This table contains calculated density of states near the Fermi level and change in volume per atom for 9 point defects in crystals that contain hafnium. Method: PBEsol. Program: unnamed code.

```
crystal	crystal structure	defect	DOS within 0.4 eV of the Fermi level (states/eV per atom)	change in volume (%)
HfTaNbC3	I4mm	Mo-doped, cell of 30 atoms	0.32	-0.48
HfNb2	P-3m1	8.33% Mn	1.37	-1.51
Hf5Si3	P6_3/mcm	Sn-doped, cell of 48 atoms	0.49	1.07
Hf4Co7Ge6	Im-3m	14.3% Ni	0.58	0.86
ZrHfTi2N4	C2/m	V-doped, cell of 32 atoms	0.40	-0.49
YZrHf2	Pmm2	12.5% W	1.04	-2.08
HfTiNbN3	Imm2	P-doped, cell of 30 atoms	0.39	3.60
ZrHfMo4	F-43m	6.25% W	0.58	-0.02
BaHfZn2	P4/mmm	Ta-doped, cell of 32 atoms	0.68	-0.51
```

The table shows a tendency for the change in volume per atom to be smaller in crystals whose density of states near the Fermi level is higher. An exception is Sn-doped Hf5Si3: its density of states near the Fermi level is higher than that of Mo-doped HfTaNbC3 (0.49 states/eV per atom against 0.32 states/eV per atom), but its change in volume per atom is larger (1.07 % against -0.48 %). Of all entries, HfNb2 with 8.33% Mn has the highest density of states near the Fermi level, 1.37 states/eV per atom, and Mo-doped HfTaNbC3 the lowest density of states near the Fermi level, 0.32 states/eV per atom.